Computed formation energy, elastic constant C13 and elastic constant C12 of selected crystals of space group R3m

We calculated the formation energy, elastic constant C13 and elastic constant C12 of 14 crystals of space group R3m with MACE-MPA-0, using MACE. The table shows the results.

```
crystal       formation energy (eV/atom)  C13 (GPa)  C12 (GPa)
ZnSnTeC                             0.44      42.84       38.9
Fe2Co2Pt                            0.06     104.48      145.5
Cu4PbP10                           -0.10      59.59       60.9
In8As4P3N                          -0.14      37.91       43.5
Co2Ni2IrSi10                       -0.44     138.64      138.8
LiInTe2                            -0.60      11.09       22.1
EuTlSeS                            -1.20      23.68       22.6
Zn4SnO5                            -1.44      56.60      108.8
Zn6CdO7                            -1.49      81.88       89.6
Hf4TiCN4                           -1.66     171.09      173.3
SrEuTeSe                           -1.89      26.29       19.9
Mg2Zn5O7                           -1.91      79.84       96.3
AlInCdO4                           -2.03     107.82      103.5
LuScO3                             -3.71     101.05      136.1
```

Comparing the formation energy with the elastic constant C13 across the table reveals no clear pattern. On average, the formation energy is -2.12 eV/atom for the 5 crystals that contain oxygen and -0.61 eV/atom for the rest.